# Results for crystals that contain gallium: band gaps

For this part of the work we calculated the band gaps of 18 crystals that contain gallium, using PBE as implemented in ABINIT 10.8.3, and the results are collected in the table below. We took the crystal structures as relaxed earlier with PBEsol. The mean atomic mass in the table is not a result of the calculations but follows directly from the formula.

| crystal | mean atomic mass (u) | band gap (eV) |
|---|---|---|
| YScGaAu (P-43m) | 100.14 | 0.00 |
| AlGa2InSb4 (R3m) | 96.04 | 0.00 |
| GaHg2BC2 (P-6m2) | 84.29 | 0.00 |
| AlGaAg2Se4 (I-4) | 78.54 | 0.76 |
| GaIn3P4 (R3m) | 67.26 | 0.58 |
| VGa3 (Pm-3n) | 65.03 | 0.00 |
| Al3Ga3As4P2 (Cm) | 54.31 | 1.30 |
| GaP (zinc blende) | 50.35 | 1.58 |
| Sc2GaIn2N5 (Imm2) | 45.93 | 1.11 |
| InGaZnO4 (R3m) | 44.85 | 1.31 |
| Y2ScGaN4 (R3m) | 43.56 | 0.57 |
| GaAlP2 (Cm) | 39.66 | 1.58 |
| ScAlGaInN4 (Imma) | 39.06 | 1.97 |
| Ga3AlN4 (P3m1) | 36.52 | 2.39 |
| AlGa2N3 (P6_3mc) | 34.74 | 2.57 |
| Al5Ga3N8 (Cm) | 28.51 | 3.29 |
| GaBP2O8 (P-4) | 22.54 | 5.55 |
| Li2GaBC2 (P-6m2) | 19.74 | 0.00 |

The table suggests that a higher mean atomic mass goes, more often than not, with a smaller band gap. Against this trend, GaP combines a higher mean atomic mass than Li2GaBC2 (50.35 u versus 19.74 u) with a band gap that is larger (1.58 eV versus 0.00 eV).